**Calculated defect formation energy, outward shift of the neighbours and maximum shift of a host atom of point defects in crystals that contain tungsten**

Here are 9 point defects in crystals that contain tungsten with their defect formation energy, outward shift of the neighbours and maximum shift of a host atom, all calculated with SevenNet-l3i5 in SevenNet 0.13.0.

| crystal | crystal structure | defect | defect formation energy (eV) | mean outward shift of neighbours (Å) | max. shift of a host atom (Å) |
|---|---|---|---|---|---|
| WSeS | – | Se vacancy, sheet, cell of 35 atoms | 1.978 | 0.06 | 0.11 |
| W2MoN3 | R32 | W vacancy, cell of 23 atoms | −0.570 | 0.04 | 0.15 |
| WN | wurtzite | W vacancy, cell of 35 atoms | 1.488 | 0.02 | 0.13 |
| TaWCN | Pmm2 | N vacancy, cell of 31 atoms | 2.089 | 0.00 | 0.03 |
| W2MoSi6 | C2/m | Si vacancy (next to 3 Mo, 5 Si and 2 W), cell of 26 atoms | 1.223 | −0.03 | 0.12 |
| W2MoSi4Ge2 | Fmm2 | Ge vacancy, cell of 26 atoms | 0.382 | −0.04 | 0.38 |
| TaWMoP3 | P3m1 | Ta vacancy, cell of 23 atoms | 2.614 | −0.04 | 0.12 |
| WTeSe | – | W vacancy, sheet, cell of 35 atoms | 1.469 | −0.07 | 0.14 |
| HfAg2WS6 | R3 | Hf-on-Ag antisite (6-fold site), cell of 30 atoms | −5.007 | −0.13 | 0.58 |

The N vacancy in TaWCN has the smallest maximum shift of a host atom, 0.03 Å, and the Hf-on-Ag antisite in HfAg2WS6 the largest, 0.58 Å. On the whole, the defect formation energy falls as the maximum shift of a host atom rises: where the maximum shift of a host atom is larger, the defect formation energy tends to be lower. Against this tendency, the W vacancy in WN has a larger maximum shift of a host atom than the Si vacancy in W2MoSi6 (0.13 Å against 0.12 Å) and yet a higher defect formation energy (1.488 eV against 1.223 eV).